Effective electron mass, band gap and effective hole mass for a set of crystals that contain barium

For 7 crystals that contain barium, we calculated the effective electron mass, band gap and effective hole mass with AM05 in VASP 6.6.1, and the results are collected in the table below. All calculations were performed on structures relaxed beforehand with PBE. Only the mean atomic mass is derived from the formula, not from the calculations.

```
crystal            electron mass (mₑ)  band gap (eV)  hole mass (mₑ)  mean atomic mass (u)
BaCuAgO2 (C2/c)                   1.1           1.68            0.88                 68.15
BaCaTi2O6 (Imm2)                  0.9           2.42            1.45                 36.91
Ba2ZrHfSO5 (Imma)                 0.5           2.41            0.92                 65.64
BaZrAg2Te4 (Cmm2)                 0.5           1.30            0.57                119.34
Ba2MgCl6 (P-3m1)                  0.5           3.71            4.04                 56.85
Ba2MgF6 (P-3m1)                   0.5           5.23            6.87                 45.88
Ba2MgBr6 (P-3m1)                  0.4           2.69            3.59                 86.49
```

The order of the crystals by effective hole mass is identical to their order by band gap. Of the crystals in the table, 3 contain magnesium. Their mean effective hole mass is 4.83 mₑ, whereas that of the others is 0.95 mₑ.